Crystals of space group P4/mmm: elastic constant C44, longitudinal speed of sound, elastic constant C11 and Debye temperature

For 16 crystals of space group P4/mmm we calculated the elastic constant C44, longitudinal speed of sound, elastic constant C11 and Debye temperature with PET-OMat-S in UPET, and the table collects those values. Whether all of these crystals can be made is a separate question that calculations of this kind do not answer, since some exist only on paper.

| crystal | C44 (GPa) | longitudinal speed of sound (km/s) | C11 (GPa) | elastic Debye temperature (K) |
|---|---|---|---|---|
| TiMoCN | 104 | 8.00 | 408.91 | 646.5 |
| ZrTaC2 | 167 | 7.10 | 498.04 | 614.2 |
| HfNbC2 | 154 | 6.94 | 488.52 | 599.9 |
| Al2NiRu | 105 | 6.60 | 265.57 | 530.1 |
| TiAl | 115 | 7.10 | 181.25 | 526.9 |
| FeCoNi6 | 130 | 5.80 | 249.67 | 484.3 |
| TaAl2Ru3 | 99 | 5.92 | 372.02 | 449.2 |
| TiNbPb2O6 | 64 | 5.78 | 301.86 | 426.2 |
| AlRh2Ir | 140 | 5.55 | 412.47 | 424.3 |
| Al2RhMo | 91 | 6.01 | 293.61 | 420.8 |
| WMo3 | 107 | 5.85 | 415.82 | 415.1 |
| K2FeAgH6 | 23 | 4.49 | 89.89 | 393.0 |
| Mn3FeNi4 | 101 | 5.28 | 212.99 | 387.2 |
| MnFeNi2 | 105 | 4.33 | 179.82 | 365.9 |
| CoPtSi4 | 46 | 5.50 | 234.87 | 354.9 |
| Mn5Ni2Pt3 | 93 | 4.43 | 216.71 | 317.3 |

The Debye temperature spans from 317.3 K for Mn5Ni2Pt3 up to 646.5 K for TiMoCN. There's a tendency here. Where the longitudinal speed of sound is higher, the Debye temperature is usually higher as well.

If you compare Al2RhMo with FeCoNi6, it goes against the trend. Al2RhMo has the higher longitudinal speed of sound (6.01 km/s against 5.80 km/s), and still its Debye temperature (420.8 K) is lower than that of FeCoNi6 (484.3 K). The 3 crystals that contain carbon have a mean Debye temperature of 620.2 K, and the rest have one of 422.7 K.